I calculated the surface energy and mean nearest-neighbour distance for 7 films with (100) faces with PET-OMat-S+D3(BJ), using UPET, and list the results below.

```
crystal         crystal structure    film  surface energy (J/m²)  mean nearest-neighbour distance (Å)
TaNbP2(100)                  Imm2   5.0 Å                  3.288                                 2.46
Ga3Fe(100)               P4_2/mnm   9.3 Å                  1.950                                 2.40
GaAlP2(100)                 P-4m2  17.3 Å                  1.100                                 2.35
Hf4P4C(100)                I4/mmm   9.1 Å                  0.971                                 2.39
ZrGeO4(100)                  C2/m  16.9 Å                  0.750                                 1.86
Ga3SbAsP(100)                Imm2   4.0 Å                  0.656                                 2.40
ZnHg2TeS2(100)               Imm2   4.3 Å                  0.307                                 2.41
```

I find the largest value of mean nearest-neighbour distance for TaNbP2(100), 2.46 Å, and the smallest for ZrGeO4(100), 1.86 Å. For these crystals, mean nearest-neighbour distance and surface energy appear unrelated. With mean nearest-neighbour distance values of 2.40 Å and 2.41 Å, Ga3Fe(100) and ZnHg2TeS2(100) are almost equal in this respect, yet their surface energy differs clearly: 1.950 J/m² against 0.307 J/m².